# Point defects in crystals that contain nitrogen: distance to the site's neighbours and change in volume per atom

For 10 point defects in crystals that contain nitrogen, distance to the site's neighbours and change in volume per atom were computed with SCAN, using VASP 6.6.1, and are collected below.

| crystal | crystal structure | defect | mean distance to neighbours (Å) | change in volume (%) |
|---|---|---|---|---|
| ScAlIn2N4 | P-42m | 25% Cd | 2.225 | 0.55 |
| Nb2PN | P6_3/mmc | 12.5% Se | 2.726 | 1.04 |
| Y3Sc5N8 | Cmm2 | 12.5% C | 2.374 | 1.56 |
| Ga3AlN4 | P-43m | B-doped, cell of 32 atoms | 1.651 | -2.79 |
| Zr3HfN4 | P-3m1 | 16.7% Ti | 2.209 | -2.57 |
| Al2PN | P3m1 | Mg-doped, +1% biaxial strain in the (0001) plane, cell of 36 atoms | 2.006 | 1.17 |
| InN | wurtzite | 25% Cd | 2.217 | 1.32 |
| B2PN | P-4m2 | 25% S | 1.916 | -0.59 |
| VMo3N4 | P-3m1 | 25% F, −1% biaxial strain in the (0001) plane | 2.498 | 19.08 |
| YScInN3 | Imm2 | 16.7% C, −1% biaxial strain in the (100) plane | 2.359 | 1.37 |

- On the whole, change in volume per atom and distance to the site's neighbours rise together. Where the change in volume per atom is larger, the distance to the site's neighbours is mostly larger too.
- Not every pair follows the tendency. The change in volume per atom of YScInN3 with 16.7% C is larger than that of Nb2PN with 12.5% Se (1.37 % versus 1.04 %), while its distance to the site's neighbours of 2.359 Å is smaller than the 2.726 Å of Nb2PN with 12.5% Se.
- Range of change in volume per atom: from -2.79 % for B-doped Ga3AlN4 up to 19.08 % for VMo3N4 with 25% F.